Values of band gaps obtained for crystals that contain antimony

The table below lists the band gaps of 8 crystals that contain antimony, as calculated with MS2 in GPAW. These calculations were based on structures that had earlier been relaxed with PBEsol. The column of mean atomic mass followed from the formula alone and was not part of the calculated results.

```
crystal                band gap (eV)  mean atomic mass (u)
Al3GaSbAs3 (Pmm2)                1.3                 62.15
Al3SbAs2 (P3m1)                  1.1                 58.76
CdHgSb (half-Heusler)            0.0                144.92
BaFe2SbP (I4mm)                  0.0                 80.35
Co4SbAs3S4 (R3)                  1.1                 59.21
GaInSbP (R3m)                    0.4                 84.32
AlGaSbP (R3m)                    0.6                 62.36
AuSbS2 (R-3m)                    0.0                 95.71
```

The mean atomic mass and the band gap generally moved in opposite directions: a higher mean atomic mass mostly went with a smaller band gap. This tendency did not hold for Al3GaSbAs3 and Al3SbAs2. Although Al3GaSbAs3 had the higher mean atomic mass (62.15 u against 58.76 u), its band gap of 1.3 eV was larger than the 1.1 eV of Al3SbAs2.